### Results: formation energy and net spin moment per atom of crystals that contain nickel

The table below lists the formation energy and net spin moment per atom of 11 crystals that contain nickel, as calculated with PBE in SIESTA. Unlike the other columns, the mean atomic mass is obtained directly from the composition. No statement on the synthesis of these crystals is implied by the calculations, and a number of them are hypothetical.

```
crystal              mean atomic mass (u)  formation energy (eV/atom)  net moment per atom (μB)
FeCoNi2PdPt3 (Pmm2)                115.48                       −0.11                      1.02
Ni2O3 (R-3c)                        33.08                       −0.80                      0.18
CoNiO3 (R3c)                        33.12                       −0.93                      0.20
CaNi4S8 (R-3m)                      40.87                       −0.53                      0.12
Ba3NiP2O (P4/mmm)                   78.38                       −1.10                      0.16
Fe3CoNiPt (Amm2)                    80.04                       −0.10                      1.81
Fe4Ni3Pt (P4/mmm)                   74.32                       −0.12                      1.68
Co2Ni3O5 (R-3m)                     37.39                       −0.59                      1.12
FeNi3 (I4/mmm)                      57.98                       −0.08                      1.18
FeNi2Pt (P2/m)                      92.08                       −0.11                      1.16
Fe2Co3Ni2 (I4mm)                    57.98                        0.00                      1.63
```

When the crystals are compared in pairs, the one with the larger net spin moment per atom usually also has the higher formation energy. A counterexample is CoNiO3, whose net spin moment per atom (0.20 μB) is larger than that of CaNi4S8 (0.12 μB) but whose formation energy (−0.93 eV/atom) is lower than the value for CaNi4S8 (−0.53 eV/atom).

Fe3CoNiPt and Fe2Co3Ni2 likewise depart from the tendency. The net spin moment per atom of Fe3CoNiPt is larger (1.81 μB versus 1.63 μB), but its formation energy of −0.10 eV/atom is lower than the 0.00 eV/atom obtained for Fe2Co3Ni2. Of the crystals listed, Fe3CoNiPt has the largest net spin moment per atom, 1.81 μB, and CaNi4S8 has the smallest net spin moment per atom, 0.12 μB. Averaged over the 6 crystals that contain iron, the net spin moment per atom is 1.41 μB. For the remaining crystals the mean is 0.36 μB.